## Crystals that contain indium compared by formation energy, effective hole mass and minimum direct gap

Below are 14 crystals that contain indium with their formation energy, effective hole mass and minimum direct gap, all calculated with LDA using ABINIT.

| crystal | structure | formation energy (eV/atom) | hole mass (mₑ) | minimum direct gap (eV) |
|---|---|---|---|---|
| AlInO3 | R3c | -2.633 | 2.715 | 2.651 |
| GaIn2BiO6 | R3 | -1.790 | 1.967 | 2.442 |
| ScInN2 | I-42d | -1.069 | 1.608 | 2.468 |
| YScIn2N4 | R-3m | -1.104 | 0.613 | 2.152 |
| ScAlIn2N4 | R-3m | -0.911 | 0.581 | 2.032 |
| InAlN2 | P3m1 | -0.882 | 0.459 | 1.136 |
| ScGaIn2N4 | R-3m | -0.651 | 0.446 | 1.548 |
| Al2InAsP2 | I-4m2 | -0.425 | 0.247 | 1.655 |
| GaInN2 | I-42d | -0.494 | 0.230 | 0.633 |
| Al2InSbP2 | I-4m2 | -0.284 | 0.211 | 0.916 |
| Al2InP2N | I-4m2 | -0.569 | 0.198 | 0.331 |
| AlIn2AsP2 | I-4m2 | -0.319 | 0.161 | 0.903 |
| GaIn2P3 | Cm | -0.259 | 0.146 | 0.699 |
| InAlSb2 | P3m1 | -0.101 | 0.093 | 0.467 |

The formation energy ranges from -2.633 eV/atom for AlInO3 to -0.101 eV/atom for InAlSb2. Where the effective hole mass is larger, the formation energy tends to be lower. Compare Al2InAsP2 and Al2InP2N: Al2InAsP2 has the larger effective hole mass (0.247 mₑ, 0.198 mₑ), but the higher formation energy (-0.425 eV/atom, -0.569 eV/atom). Split the table: 5 crystals contain phosphorus, with a mean formation energy of -0.371 eV/atom. The others average -1.071 eV/atom.